Tabulated band gap and formation energy for crystals that contain magnesium

Here we turn to 8 crystals that contain magnesium. Their band gap and formation energy, as listed in the table, come from calculations with PBEsol performed in VASP 6.6.1.

```
crystal   structure  band gap (eV)  formation energy (eV/atom)
YMgRu          Cmcm          0.000                       -0.09
MgZn6O7        C2/m          1.160                       -1.59
MgZrGaRu      F-43m          0.000                       -0.32
MgGeP2       Pna2_1          1.317                       -0.29
RbNaMgF4     P4/mmm          5.012                       -2.89
MgCd3      P6_3/mmc          0.000                       -0.08
Mg4SiPb         R3m          0.000                        0.03
MgAs4        P2_1/c          0.000                       -0.19
```

A higher formation energy generally goes along with a smaller band gap in this table. A comparison of MgGeP2 with MgZn6O7 runs the other way. With -0.29 eV/atom against -1.59 eV/atom, the formation energy of MgGeP2 is higher, while its band gap, 1.317 eV against 1.160 eV, is larger.